The following table contains calculated values of defect formation energy and maximum gap near the Fermi level for 6 zirconium vacancies. The calculations were carried out in Quantum ESPRESSO 7.5 with PBEsol.

```
crystal    crystal structure                                      defect  defect formation energy (eV)  max. gap near the Fermi level (eV)
ZrSeF2                P4/mmm                Zr vacancy, cell of 31 atoms                         4.855                                 1.1
Zr2HfS6                    –         Zr vacancy, sheet, cell of 26 atoms                         7.104                                 1.4
Zr2HfSiO8                I-4  Zr vacancy (4-fold site), cell of 23 atoms                        16.474                                 3.7
ZrHfO4                 P-4m2                Zr vacancy, cell of 23 atoms                        16.476                                 3.1
Zr2HfTiO8              I-42m                Zr vacancy, cell of 23 atoms                        16.633                                 3.0
Zr3HfO8                 Pmm2  Zr vacancy (site 1 of 2), cell of 23 atoms                        16.959                                 3.8
```

When the crystals are compared in pairs, the one with the higher defect formation energy usually also has the larger maximum gap near the Fermi level. An exception to this tendency is formed by the Zr vacancy in Zr2HfTiO8 and the Zr vacancy in Zr2HfSiO8. The defect formation energy of the Zr vacancy in Zr2HfTiO8 is higher (16.633 eV against 16.474 eV), yet its maximum gap near the Fermi level (3.0 eV) is smaller than that of the Zr vacancy in Zr2HfSiO8 (3.7 eV). Of all crystals in the table, the Zr vacancy in Zr3HfO8 has the highest defect formation energy, 16.959 eV, while the Zr vacancy in ZrSeF2 has the lowest defect formation energy, 4.855 eV.

Only neutral defects are treated, and each energy is given relative to the pure elements with which atoms are exchanged.